In the table, calculated values of the minimum direct gap, electron affinity and ionisation energy are given for 6 films with (11-20) faces. The calculations were performed with GPAW at the MS2 level. All structures had been relaxed previously, using r2SCAN.

```
crystal          crystal structure             film  minimum direct gap (eV)  electron affinity (eV)  ionisation energy (eV)
SiGe(11-20)               wurtzite  7.9 Å, H-capped                     2.55                    2.91                   5.038
In2SbAs(11-20)                P3m1            4.4 Å                     1.61                    3.65                   5.255
SiGe3(11-20)                   R3m  7.9 Å, H-capped                     1.51                    3.24                   4.744
Ba2Li2CS(11-20)              P-6m2            8.3 Å                     0.28                    2.02                   2.293
Al2GaAs3(11-20)               P3m1            8.0 Å                     1.66                    4.12                   5.499
AlGa4As5(11-20)                R3m            4.0 Å                     2.06                    3.65                   5.501
```

Where the electron affinity is larger, the ionisation energy is mostly higher too. Not every pair fits. For SiGe3(11-20) the electron affinity is 3.24 eV and the ionisation energy is 4.744 eV. For SiGe(11-20) they are 2.91 eV and 5.038 eV. The ionisation energy of SiGe3(11-20) is lower, although its electron affinity is larger. When the crystals are divided according to whether they contain arsenic, mean electron affinities of 3.81 eV (for the 3 that do) and 2.72 eV (for the others) are found.